For 16 crystals of space group P-3m1, the volume per atom and formation energy listed here were obtained from calculations with PBE, carried out in VASP.

\begin{tabular}{lrr}
\hline
crystal & volume per atom (Å³) & formation energy (eV/atom) \\
\hline
ScInF6 & 12.93 & -3.11 \\
CsScW2O8 & 21.20 & -2.55 \\
Zr6CN5 & 12.30 & -1.64 \\
ScGa3Cu4O8 & 11.87 & -1.57 \\
Zr2TiS6 & 18.57 & -1.15 \\
Nb4BPSe2 & 16.53 & -0.68 \\
Al3Ni2Ru & 12.64 & -0.66 \\
FeMoP2 & 13.21 & -0.54 \\
V7Pt18Ir3 & 14.88 & -0.43 \\
Lu2ScAl9 & 18.03 & -0.42 \\
Cr2PdRuP4 & 13.72 & -0.40 \\
CoRu2Si6 & 14.34 & -0.33 \\
Lu2Mg9Sc & 23.98 & -0.02 \\
ScHfCr4 & 14.86 & 0.04 \\
CuIr & 13.58 & 0.10 \\
Zn4Fe2SiGe & 14.69 & 0.16 \\
\hline
\end{tabular}

The formation energy ranges from -3.11 eV/atom for ScInF6 to 0.16 eV/atom for Zn4Fe2SiGe. The values of the formation energy and those of the volume per atom vary independently of one another, as far as this table shows.